### Crystals that contain indium: mean nearest-neighbour distance, formation energy and density

For 12 crystals that contain indium, the following table gives the mean nearest-neighbour distance, formation energy and density as calculated with r2SCAN in GPAW 26.7.0. We take the mean atomic mass directly from the formula rather than from the calculations.

| crystal | mean nearest-neighbour distance (Å) | formation energy (eV/atom) | mean atomic mass (u) | density (g/cm³) |
|---|---|---|---|---|
| InAlN2 (P3m1) | 1.9525 | −0.728 | 42.45 | 5.45 |
| In2CdGeP4 (I-42m) | 2.4227 | −0.276 | 67.32 | 4.65 |
| AlIn2SbN2 (P3m1) | 2.1722 | −0.231 | 67.73 | 5.89 |
| AlGa2In2SbAs4 (Cm) | 2.5091 | −0.405 | 81.75 | 5.20 |
| GaInAs2 (Fd-3m) | 2.7172 | −0.091 | 83.60 | 6.65 |
| NaIn2CuTe2Se2 (C2) | 2.5838 | −0.632 | 91.16 | 5.00 |
| GaInSbAs (Pm) | 2.5783 | −0.288 | 95.31 | 5.53 |
| Nb6InSn (Pm-3) | 2.7030 | −0.143 | 98.87 | 8.80 |
| AlGaIn2Sb4 (Pmm2) | 2.7140 | −0.242 | 101.67 | 5.29 |
| Ga2InSb3 (I-4m2) | 2.6905 | −0.231 | 103.26 | 5.59 |
| Al3InBi3As (Cm) | 2.6428 | −0.123 | 112.20 | 6.02 |
| In6Sb5As (P3m1) | 2.7800 | −0.262 | 114.39 | 5.62 |

Where the formation energy is higher, the density is mostly higher too. Compared with InAlN2, In2CdGeP4 has a higher formation energy, −0.276 eV/atom against −0.728 eV/atom, but a density that is lower, 4.65 g/cm³ against 5.45 g/cm³. GaInAs2 has the highest formation energy in the table, −0.091 eV/atom, and InAlN2 has the lowest, −0.728 eV/atom.